# The Fermi velocity and density of states near the Fermi level of crystals that contain yttrium

For 15 crystals that contain yttrium, the Fermi velocity and density of states near the Fermi level come from calculations with r2SCAN in VASP. The table collects them. These calculations start from structures relaxed with a different method, PBEsol.

```
crystal            mean Fermi velocity (×10⁵ m/s)  DOS within 0.2 eV of the Fermi level (states/eV per atom)
YZrHCl (R3m)                                1.613                                                       0.97
YZn (CsCl type)                             3.792                                                       0.90
YTaZnRe (F-43m)                             3.401                                                       0.64
LiYAg2 (P4/mmm)                             5.738                                                       0.64
Y2CoAg (P4/mmm)                             5.164                                                       0.59
YCu (CsCl type)                             6.376                                                       0.54
YScGaAu (F-43m)                             4.556                                                       0.54
YAu (CsCl type)                             6.966                                                       0.51
YPd3 (Cu3Au type)                           4.742                                                       0.46
Y2SiGe (Amm2)                               4.983                                                       0.44
YS (rock salt)                              9.360                                                       0.42
YGa2 (P6/mmm)                               6.896                                                       0.36
YAu2 (I4/mmm)                               6.764                                                       0.34
YAl (CsCl type)                             6.061                                                       0.31
YB2 (P6/mmm)                                6.633                                                       0.28
```

YZrHCl has the highest density of states near the Fermi level in the table, 0.97 states/eV per atom. YB2 has the lowest, 0.28 states/eV per atom. In general, a higher density of states near the Fermi level goes with a lower Fermi velocity. YAu and YAl go against this. YAu has a higher density of states near the Fermi level (0.51 states/eV per atom against 0.31 states/eV per atom), yet its Fermi velocity is higher (6.966 ×10⁵ m/s against 6.061 ×10⁵ m/s). Likewise, YS and YB2 run against the tendency. For YS, the density of states near the Fermi level is 0.42 states/eV per atom and the Fermi velocity is 9.360 ×10⁵ m/s. For YB2, the values are 0.28 states/eV per atom and 6.633 ×10⁵ m/s. So YS has the higher density of states near the Fermi level but the higher Fermi velocity.

These calculations do not show whether all of these crystals can be made. Some exist only on paper.